Volume per atom, density and Young's modulus of crystals that contain titanium

We take 13 crystals that contain titanium and compare their volume per atom, density and Young's modulus, calculated with SevenNet-0 using SevenNet 0.13.0. The formula alone gives the mean atomic mass. It does not depend on the calculations.

| crystal | volume per atom (Å³) | density (g/cm³) | mean atomic mass (u) | Young's modulus (GPa) |
|---|---|---|---|---|
| TiTaW2 (P4/mmm) | 16.51 | 15.0 | 149.12 | 104 |
| TiSn3Te8 (R-3m) | 33.57 | 5.9 | 118.73 | 9 |
| HfTiCu3 (P4mm) | 14.90 | 9.3 | 83.40 | 77 |
| Ti5SnAs6 (C2/m) | 18.32 | 6.1 | 67.30 | 103 |
| Ti3SiSe8 (C2/m) | 21.80 | 5.1 | 66.95 | 68 |
| Ti2Co2SiGe (Pmn2_1) | 13.41 | 6.5 | 52.39 | 119 |
| Ba2TiNbO6 (P4/mmm) | 13.79 | 6.2 | 51.14 | 210 |
| BaSrTiSnO6 (Pmmm) | 13.49 | 6.0 | 48.75 | 225 |
| TiIrRu2O8 (Pmmm) | 10.88 | 7.3 | 47.52 | 174 |
| Ti3TaCN3 (P-6m2) | 11.81 | 6.7 | 47.32 | 126 |
| TiCr3Cu2S8 (R-3m) | 17.39 | 4.0 | 41.96 | 91 |
| Ti3Nb2Cr3N8 (Pm) | 9.80 | 6.3 | 37.34 | 165 |
| Ti5SnC6 (C2/m) | 10.77 | 5.5 | 35.84 | 322 |

The Young's modulus spans from TiSn3Te8, at 9 GPa, to Ti5SnC6, at 322 GPa. A higher Young's modulus usually comes with a smaller volume per atom here, with some exceptions.

Compare Ba2TiNbO6 and Ti3TaCN3. The Young's modulus of Ba2TiNbO6 is higher (210 GPa against 126 GPa), but its volume per atom is larger (13.79 Å³ against 11.81 Å³). For the 3 crystals that contain oxygen, the mean Young's modulus comes to 203 GPa. The others average 118 GPa.